**A table of density, elastic constant C44 and Young's modulus for crystals of space group Pm-3m**

I ran PBEsol calculations in Quantum ESPRESSO for 12 crystals of space group Pm-3m, and the table below gives the density, elastic constant C44 and Young's modulus that came out of them.

```
crystal   density (g/cm³)  C44 (GPa)  Young's modulus (GPa)
Bi                  10.36          5                  47.45
Sr3AsBr3             4.07         13                  50.23
Sr3AsCl3             3.39         15                  55.34
Ca3AsBr3             3.60         18                  60.54
Ca3GeN               3.20         44                  99.94
Sc3CdC               4.69         67                 129.19
MgNi3B               6.30         24                 140.94
Y3PbC                7.05         58                 153.89
Hf3PbB              13.11         58                 183.13
Sc3GaC               4.14         83                 214.06
Zr4C3N               6.90        168                 440.94
Hf4CN3              13.76        155                 458.33
```

The elastic constant C44 and the Young's modulus broadly go together here, so that a higher elastic constant C44 usually comes with a higher Young's modulus. Sc3CdC and Y3PbC go against the trend. With an elastic constant C44 of 67 GPa, Sc3CdC lies above Y3PbC at 58 GPa, while its Young's modulus is lower, at 129.19 GPa against 153.89 GPa.